**Mean nearest-neighbour distance and surface energy of films with (001) faces**

The table covers 9 films with (001) faces. Each row gives the mean nearest-neighbour distance and surface energy as calculated with PET-MAD-S 1.6 in UPET.

```
crystal,crystal structure,film,mean nearest-neighbour distance (Å),surface energy (J/m²)
PbS(001),rock salt,17.7 Å,2.73,0.173
LiCl(001),rock salt,5.1 Å,2.42,0.174
SrTe2(001),Pa-3,15.9 Å,2.94,0.276
SnS2(001),Fd-3m,10.4 Å,2.52,0.416
CaMoO4(001),I4_1/a,5.7 Å,1.86,0.518
Ti6Al5Ga(001),C2/m,5.9 Å,2.76,1.930
Rh(001),fcc,5.7 Å,2.62,2.601
Fe(001),fcc,11.9 Å,2.35,3.627
W(001),bcc,7.9 Å,2.67,4.289
```

I could not find a consistent link between the mean nearest-neighbour distance and the surface energy in these data.